Computed transverse speed of sound and density for crystals that contain silver

I ran SevenNet-0 calculations in SevenNet 0.13.0 for 18 crystals that contain silver, and the table below gives the transverse speed of sound and density that came out of them.

```
crystal,structure,transverse speed of sound (km/s),density (g/cm³)
NaLi4Ag3S4,P-43m,1.9,3.7
Ag4GeCS6,Cm,0.9,4.1
CuAgCl2,P3m1,1.3,4.4
CsKGaAgF6,F-43m,1.4,4.5
Ga2CuAgTeSe3,P1,1.6,5.5
MgAg,R-3m,1.7,5.8
MgAg,CsCl type,1.4,5.9
Al2CuAg,P-6m2,1.8,6.0
Al4NiAg3,R-3m,2.1,6.4
PrAl2Ag2,P4/nmm,1.5,6.5
CuAgSn2,P-3m1,1.2,7.9
In2Ni3Ag,I4mm,1.5,8.7
VAg3,Cu3Au type,1.8,9.0
NiCu4AgSn2,Pm,1.6,9.2
CuAg2Sn,Pm,1.2,9.3
Cd4Ag5,I4/mmm,1.2,9.4
Ag3W,Cu3Au type,1.7,12.0
NiAgIr2,P4mm,2.0,16.0
```

Al4NiAg3 comes out with the highest transverse speed of sound in the table (2.1 km/s), and Ag4GeCS6 with the lowest transverse speed of sound (0.9 km/s). Sorting the table by transverse speed of sound does not bring the density into any recognisable order. The 4 crystals that contain nickel have a mean transverse speed of sound of 1.8 km/s, while the others average 1.5 km/s.